**Maximum zone-centre phonon frequency without LO shift, effective electron mass, minimum direct gap and minimum optical phonon frequency across a set of crystals of space group P4/mmm**

For 13 crystals of space group P4/mmm we list here the maximum zone-centre phonon frequency without LO shift, effective electron mass, minimum direct gap and minimum optical phonon frequency, which were obtained from calculations with PBEsol, carried out in VASP 6.6.1.

```
crystal	max. phonon at Γ, no LO shift (cm⁻¹)	electron mass (mₑ)	minimum direct gap (eV)	min. optical phonon at Γ (cm⁻¹)
NaLaSi2O6	945.89	0.366	3.94	156
Ba2AlSbO6	697.02	0.228	0.84	110
RbBr2F	278.99	0.354	1.56	45
K2IBr	132.43	0.348	4.01	34
Tl3I2Br	97.71	0.281	1.68	16
NaLaHf2O6	798.07	0.583	3.70	-70
La2ZnSiO6	891.01	0.564	1.56	-122
InPb2SbO6	728.57	0.306	1.39	-122
HfSn3O6	776.88	0.249	1.76	-172
CsLiTa2O6	845.92	0.388	2.02	-210
SrHfAl2O6	863.30	0.546	2.73	-219
HfAl2PbO6	857.24	0.482	2.99	-221
BaHfAl2O6	881.26	0.524	2.46	-223
```

Comparing the maximum zone-centre phonon frequency without LO shift with the effective electron mass, one finds that the two mostly rise together, a higher maximum zone-centre phonon frequency without LO shift going with a larger effective electron mass in most of the table. Compare NaLaSi2O6 and NaLaHf2O6. Although the maximum zone-centre phonon frequency without LO shift of NaLaSi2O6 is higher (945.89 cm⁻¹ against 798.07 cm⁻¹), its effective electron mass (0.366 mₑ) is smaller than the 0.583 mₑ of NaLaHf2O6.

The effective electron masses range from 0.228 mₑ for Ba2AlSbO6 up to 0.583 mₑ for NaLaHf2O6. Among the 3 crystals that contain lanthanum, the effective electron mass is 0.504 mₑ on average, while the remaining crystals give a mean of 0.371 mₑ. The phonon frequencies are listed in the table below, with imaginary frequencies written as negative numbers by convention, so any negative entry marks a structure that is unstable in this form.